## Results for point defects in crystals that contain tin: density of states near the Fermi level, change in volume per atom and distance to the site's neighbours

We calculated the density of states near the Fermi level, change in volume per atom and distance to the site's neighbours of 9 point defects in crystals that contain tin with r2SCAN+D3(BJ). The runs were done in the unnamed plane-wave code. The table below collects the results.

| crystal | crystal structure | defect | DOS within 0.4 eV of the Fermi level (states/eV per atom) | change in volume (%) | mean distance to neighbours (Å) |
|---|---|---|---|---|---|
| CdSn5O6 | Pmm2 | N-doped, cell of 24 atoms | 0.09 | 0.47 | 2.1683 |
| CdSnTe3 | R3m | 14.3% Sb | 0.50 | 0.13 | 3.0873 |
| Hf2TaSnS8 | P3m1 | Ti-doped, cell of 48 atoms | 0.21 | -0.97 | 2.4502 |
| HfNbSnS6 | P3m1 | Zr-doped, cell of 36 atoms | 0.24 | 0.07 | 2.5431 |
| NbSn2Se3S3 | P3m1 | Te-doped, cell of 36 atoms | 0.24 | 1.14 | 2.8233 |
| SnO | P4/nmm | 25% N | 0.18 | -3.20 | 2.1485 |
| NbSnSeS3 | Cm | As-doped, cell of 36 atoms | 0.27 | -0.50 | 2.4749 |
| Pt3SnSe6S2 | P3m1 | Sb-doped, cell of 48 atoms | 0.16 | -0.59 | 2.6385 |
| CdAg5Sn2 | Pmm2 | Zn-doped, cell of 32 atoms | 0.25 | -1.06 | 2.9581 |

CdSnTe3 with 14.3% Sb has the largest distance to the site's neighbours in the table, at 3.0873 Å. SnO with 25% N has the smallest, at 2.1485 Å. A larger distance to the site's neighbours usually goes with a higher density of states near the Fermi level in this set. Te-doped NbSn2Se3S3 and As-doped NbSnSeS3 run against this trend. Te-doped NbSn2Se3S3 has the larger distance to the site's neighbours (2.8233 Å against 2.4749 Å). Yet its density of states near the Fermi level is lower (0.24 states/eV per atom against 0.27 states/eV per atom).